**Survey of change in volume per atom, maximum gap near the Fermi level and distance to the site's neighbours in point defects in crystals that contain phosphorus**

This table collects the change in volume per atom, maximum gap near the Fermi level and distance to the site's neighbours of 12 point defects in crystals that contain phosphorus. The values come from PBEsol calculations carried out in the unnamed code.

```
crystal     crystal structure                                           defect  change in volume (%)  max. gap near the Fermi level (eV)  mean distance to neighbours (Å)
B6PN5                    P31m                                          16.7% C                −1.944                                 3.4                             1.62
Li2PNO2                Cmc2_1                                            25% C                 2.232                                 4.1                             1.73
AlGaIn2P4                  Cm  12.5% Si, −2% biaxial strain in the (001) plane                −0.706                                 1.2                             2.29
CdSiP2                  I-42d                       Pt-doped, cell of 40 atoms                −1.502                                 0.4                             2.34
AlGa2P3                  P3m1                       Zn-doped, cell of 36 atoms                −0.261                                 1.2                             2.34
InP               zinc blende                       Ge-doped, cell of 54 atoms                −0.214                                 0.3                             2.42
ZnSiP2                  I-42d                                           10% Sn                 1.756                                 1.2                             2.48
Al2Ga4AsP5               Pmm2                                         6.25% Cd                 0.775                                 1.2                             2.50
AlGa2In2P5                 Cm                       Se-doped, cell of 30 atoms                 1.321                                 1.2                             2.56
GaInP2                  P-4m2                       Pb-doped, cell of 32 atoms                 1.499                                 0.6                             2.66
Al3InAs3P                  Pm                       Pb-doped, cell of 32 atoms                 2.455                                 0.6                             2.74
GaP               zinc blende                                           25% Na                 2.951                                 0.6                             2.75
```

The distance to the site's neighbours and the change in volume per atom broadly increase together across the table. Compare Ge-doped InP and Li2PNO2 with 25% C. The distance to the site's neighbours is larger for Ge-doped InP (2.42 Å) than for Li2PNO2 with 25% C (1.73 Å), while the change in volume per atom is smaller for Ge-doped InP (−0.214 %) than for Li2PNO2 with 25% C (2.232 %). A further exception is Se-doped AlGa2In2P5, which has a larger distance to the site's neighbours than ZnSiP2 with 10% Sn (2.56 Å against 2.48 Å), yet its change in volume per atom is smaller: 1.321 % against 1.756 %. At the two ends of the range in change in volume per atom stand GaP with 25% Na, with 2.951 %, and B6PN5 with 16.7% C, with −1.944 %.